Computed net spin moments per atom, crystals that contain tellurium

The net spin moments per atom shown here were calculated for 15 crystals that contain tellurium with VASP 6.6.1 at the PBEsol level. The crystal structures had been relaxed with PBE before these calculations. The mean atomic mass needs no calculation, since it follows from each formula.

```
crystal     structure  mean atomic mass (u)  net moment per atom (μB)
MnCdTeSe         P3m1                  93.5                     1.251
MnTe2            Pa-3                 103.4                     1.073
NaLiMn2Te4         Pm                  81.3                     1.008
CrNiTe2         P-3m1                  91.5                     0.680
MoTe2            Pa-3                 117.0                     0.674
Cr3TeO8            Pm                  34.3                     0.500
VTeO             Cmmm                  64.8                     0.464
GaMo4Te8        F-43m                 113.4                     0.065
TaVTe5Se3          P1                 110.7                     0.056
TaVTe8           P422                 125.3                     0.043
TaVTe4Se4          P2                 105.8                     0.039
Mn2TeSe         P-6m2                  79.1                     0.000
MnTe        NiAs type                  91.3                     0.000
SrCoTeO2       P4/mmm                  61.2                     0.000
FeAuTeO          Cmme                  99.1                     0.000
```

A mean net spin moment per atom of 0.046 μB holds for the 3 crystals that contain tantalum. The rest average 0.476 μB. Knowing the net spin moment per atom of a crystal in this table says little about its mean atomic mass.